Listed here are the shear modulus, elastic constant C11 and mean nearest-neighbour distance of 19 crystals that contain tellurium, each value calculated with rev-vdW-DF2 in CP2K 2026.2. Whether all of these crystals can actually be made is not settled by calculations like these, and some exist only on paper.

| crystal | shear modulus (GPa) | C11 (GPa) | mean nearest-neighbour distance (Å) |
|---|---|---|---|
| Al2TeC (R3m) | 40.8 | 167 | 2.15 |
| AlInTe2 (P-6m2) | 13.2 | 59 | 2.74 |
| Hg2TeSe (R3m) | 10.6 | 58 | 2.75 |
| Ga2Te2Se (R-3m) | 12.0 | 72 | 2.77 |
| BaAl2Te4 (I422) | 16.4 | 39 | 2.79 |
| Sc2Te2Se (R-3m) | 20.4 | 87 | 2.83 |
| CdTe (zinc blende) | 12.0 | 47 | 2.86 |
| MoSnTe4 (P3m1) | 8.8 | 43 | 2.89 |
| Ge2TeS (P4/mmm) | 40.0 | 107 | 2.90 |
| ScGe2SbTe5 (R3m) | 15.1 | 66 | 2.91 |
| Ge2TeSe (P4/mmm) | 39.5 | 103 | 2.94 |
| ScGeBiTe4 (R3m) | 22.8 | 73 | 2.98 |
| GeBiSbTe4 (R3m) | 22.7 | 75 | 3.06 |
| Ca3Te2Se (P-6m2) | 26.0 | 75 | 3.10 |
| Sn2TeS (P4/mmm) | 26.8 | 79 | 3.11 |
| SnBiSbTe4 (R3m) | 21.3 | 70 | 3.14 |
| Sn2TeSe (P4/mmm) | 26.1 | 76 | 3.15 |
| PbTe (rock salt) | 24.7 | 109 | 3.30 |
| Rb2Te (antifluorite) | 5.8 | 21 | 3.69 |

- The shear modulus of Al2TeC, 40.8 GPa, is the highest in the table, and that of Rb2Te, 5.8 GPa, is the lowest.
- In most pairs of crystals, the one with the higher elastic constant C11 also has the higher shear modulus.
- The tendency does not hold for Ga2Te2Se and BaAl2Te4. The elastic constant C11 of Ga2Te2Se is higher (72 GPa against 39 GPa), but its shear modulus (12.0 GPa) is lower than that of BaAl2Te4 (16.4 GPa).
- With an elastic constant C11 of 107 GPa for Ge2TeS and 109 GPa for PbTe, the two are close in elastic constant C11. Their shear modulus, however, is 40.0 GPa and 24.7 GPa.